Each row of the table is one of 10 crystals of space group Pm-3m. The columns give the density, elastic constant C12 and volume per atom. These are results of PET-MAD-S 1.6 calculations in UPET.

\begin{tabular}{lrrr}
\hline
crystal & density (g/cm³) & C12 (GPa) & volume per atom (Å³) \\
\hline
Ga3InN4 & 7.68 & 180 & 10.3 \\
Ti3InN4 & 6.30 & 159 & 10.4 \\
Sc3TiN4 & 4.59 & 104 & 10.8 \\
BaB6 & 4.31 & 55 & 11.1 \\
LuB6 & 5.96 & 37 & 9.5 \\
As & 6.23 & 30 & 20.0 \\
Y3TlP4 & 5.31 & 28 & 23.3 \\
Ge & 6.30 & 25 & 19.1 \\
Ti3AlSi & 3.41 & 22 & 19.3 \\
Bi & 10.07 & 10 & 34.5 \\
\hline
\end{tabular}

The highest elastic constant C12 in the table belongs to Ga3InN4, at 180 GPa. The lowest belongs to Bi, at 10 GPa. Compare the volume per atom with the elastic constant C12. Where the volume per atom is larger, the elastic constant C12 tends to be lower. An exception is Ti3InN4. Its volume per atom of 10.4 Å³ is larger than the 9.5 Å³ of LuB6. Its elastic constant C12 of 159 GPa is higher than the 37 GPa of LuB6. As and Ge also depart from the tendency: As has the larger volume per atom (20.0 Å³ against 19.1 Å³), yet its elastic constant C12 is higher (30 GPa against 25 GPa). Split the table into two groups. The 3 crystals that contain nitrogen have a mean elastic constant C12 of 148 GPa. The rest have a mean of 30 GPa.